We consider 16 films with (110) faces. For each of them, ionisation energy and electron affinity were calculated with LDA, using SIESTA 5.4.2. The crystal structures were relaxed beforehand with PBEsol.

| crystal | crystal structure | film | ionisation energy (eV) | electron affinity (eV) |
|---|---|---|---|---|
| HfC(110) | zinc blende | 14.1 Å | 3.06 | 2.935 |
| C(110) | diamond | 6.3 Å, H-capped | 3.64 | 0.594 |
| ZrPtSi(110) | half-Heusler | 10.7 Å | 3.75 | 3.654 |
| ScNiSb(110) | half-Heusler | 10.7 Å | 3.83 | 3.795 |
| AlN(110) | rock salt | 7.2 Å | 4.67 | 3.850 |
| CoMoSi(110) | half-Heusler | 7.8 Å | 4.78 | 4.759 |
| AgI(110) | rock salt | 12.7 Å | 5.13 | 4.394 |
| Y2Si2O7(110) | C2/m | 10.7 Å | 6.52 | 2.232 |
| TaNO(110) | C2/m | 11.1 Å | 6.62 | 4.562 |
| In2Si2O7(110) | C2/m | 5.2 Å | 7.52 | 5.633 |
| MgV2O6(110) | C2/m | 13.0 Å | 7.66 | 5.513 |
| HfTiO4(110) | I4_1/amd | 4.8 Å | 7.69 | 4.576 |
| HfSiO4(110) | I4_1/amd | 11.6 Å | 8.14 | 3.690 |
| SiGeO4(110) | C222_1 | 15.0 Å | 8.46 | 4.341 |
| SiO2(110) | C222_1 | 8.7 Å | 8.57 | 3.332 |
| MgF2(110) | rutile | 13.1 Å | 9.13 | 3.416 |

We look for a trend between the ionisation energy and the electron affinity. This table shows none. The ionisation energy hardly separates Y2Si2O7(110) from TaNO(110): 6.52 eV against 6.62 eV. The electron affinity separates them clearly: 2.232 eV against 4.562 eV. Of all the crystals, In2Si2O7(110) has the largest electron affinity, with 5.633 eV. At the other end stands C(110), with 0.594 eV.